Results for lithium-doped crystals: distance to the site's neighbours, maximum gap near the Fermi level and change in volume per atom

For 6 lithium-doped crystals, the distance to the site's neighbours, maximum gap near the Fermi level and change in volume per atom were calculated with LDA, using VASP. The results are given in the table below.

| crystal | crystal structure | defect | mean distance to neighbours (Å) | max. gap near the Fermi level (eV) | change in volume (%) |
|---|---|---|---|---|---|
| NaGe3P3 | Pmc2_1 | Li-doped, cell of 28 atoms | 2.852 | 0.83 | -2.60 |
| MgHgS2 | R3m | Li-doped, cell of 28 atoms | 2.379 | 0.84 | -1.31 |
| MgZn5O6 | R3 | Li-doped, cell of 48 atoms | 1.941 | 1.41 | -0.74 |
| MgZn2O3 | Cm | Li-doped, cell of 36 atoms | 1.952 | 1.71 | -0.92 |
| NaNbO3 | R3c | Li-doped, cell of 40 atoms | 2.237 | 2.77 | -0.93 |
| Mg2ZnO3 | P-3m1 | Li-doped, +1.2% biaxial strain in the (0001) plane, cell of 24 atoms | 2.149 | 3.44 | -0.37 |

Of all crystals listed, Li-doped Mg2ZnO3 has the largest maximum gap near the Fermi level (3.44 eV), while Li-doped NaGe3P3 has the smallest (0.83 eV). As a general tendency, the change in volume per atom is larger where the maximum gap near the Fermi level is larger. The tendency does not hold for every pair. For Li-doped NaNbO3, the maximum gap near the Fermi level is larger than for Li-doped MgZn5O6 (2.77 eV and 1.41 eV), but the change in volume per atom is smaller (-0.93 % and -0.74 %). For Li-doped NaGe3P3 and Li-doped MgHgS2, the maximum gap near the Fermi level is nearly equal (0.83 eV and 0.84 eV), while the change in volume per atom differs markedly (-2.60 % and -1.31 %).